Below you will find 11 crystals that contain hydrogen. Their band gaps were computed with PBEsol in the unnamed plane-wave code. We list the mean atomic mass for reference. It is obtained from the formula alone.

| crystal | structure | mean atomic mass (u) | band gap (eV) |
|---|---|---|---|
| LiH | CsCl type | 4.0 | 0.4 |
| NaH2N | Fddd | 9.8 | 1.9 |
| NH4Br | P4/nmm | 16.3 | 4.4 |
| VH2 | fluorite | 17.7 | 0.0 |
| FeHO2 | Pmn2_1 | 22.2 | 0.0 |
| GeH2 | I4/mmm | 24.9 | 0.0 |
| Ca2H3Br | P-3m1 | 27.2 | 1.4 |
| MoH2 | fluorite | 32.7 | 0.0 |
| CaHBr | P4/nmm | 40.3 | 3.8 |
| LiLa2HO3 | Immm | 47.7 | 1.8 |
| Sr2H3I | P-3m1 | 50.9 | 1.9 |

Sorting by band gap does not bring any clear order into mean atomic mass for this set. Taking only the 3 crystals that contain bromine, the mean band gap comes to 3.2 eV. The rest of the table gives 0.8 eV.